### Calculated mean nearest-neighbour distance, effective hole mass and band gap for crystals of space group Cc that contain sulfur

VASP 6.6.1 calculations at the PBEsol level gave the mean nearest-neighbour distance, effective hole mass and band gap of the 8 crystals of space group Cc that contain sulfur listed here.

```
crystal	mean nearest-neighbour distance (Å)	hole mass (mₑ)	band gap (eV)
GaCuTeS	2.35	0.2	0.560
Zn4SnS6	2.36	0.4	1.180
Cd4SnS6	2.47	0.5	1.068
In2S3	2.46	0.6	1.550
LiAgCS3	1.95	1.0	0.975
Cd4SiS6	2.34	1.1	1.427
AgHgPS3	2.25	1.2	1.109
Si2CSO	1.78	1.6	2.659
```

Cd4SnS6 has the largest mean nearest-neighbour distance in the table (2.47 Å), and Si2CSO has the smallest (1.78 Å). As a rule, a larger effective hole mass goes with a smaller mean nearest-neighbour distance in this table. Compare Cd4SnS6 and GaCuTeS: the effective hole mass is 0.5 mₑ against 0.2 mₑ, the mean nearest-neighbour distance 2.47 Å against 2.35 Å, so Cd4SnS6 combines a larger effective hole mass with a mean nearest-neighbour distance that is larger.